Crystals of space group P4/mmm that contain oxygen: mean nearest-neighbour distance and density

This table gives the mean nearest-neighbour distance and density of 6 crystals of space group P4/mmm that contain oxygen as calculated with PET-OMat-S in UPET 0.3.1. No calculation enters the mean atomic mass, which follows from the composition given by each formula.

```
crystal    mean atomic mass (u)  mean nearest-neighbour distance (Å)  density (g/cm³)
LaV2AgO6                   44.5                               2.0865            6.267
Sr2NbFeO6                  42.0                               2.1363            5.302
BaSrNb2O6                  50.7                               2.2285            6.016
Ca2TiVO6                   27.5                               2.0876            3.942
Sr2TiVO6                   37.0                               2.1193            5.079
Ba2TiVO6                   46.9                               2.1732            6.000
```

As a rule, where the density is higher, the mean atomic mass is higher too. The density of LaV2AgO6 is higher than that of BaSrNb2O6, 6.267 g/cm³ compared with 6.016 g/cm³, and still its mean atomic mass is lower: 44.5 u for LaV2AgO6, 50.7 u for BaSrNb2O6.

Comparing BaSrNb2O6 with LaV2AgO6, the mean atomic mass is larger for BaSrNb2O6, but the volume per atom is larger as well, 14.0 Å³ against 11.8 Å³. This is why BaSrNb2O6 is the less dense crystal. The density increases step by step in the series Ca2TiVO6 3.942 g/cm³, Sr2TiVO6 5.079 g/cm³, Ba2TiVO6 6.000 g/cm³, in which one element descends through its group. In the density column, the top value is found for LaV2AgO6 and the bottom value for Ca2TiVO6, 6.267 g/cm³ and 3.942 g/cm³ respectively. For the 3 crystals that contain titanium, the density averages 5.007 g/cm³. The others average 5.862 g/cm³.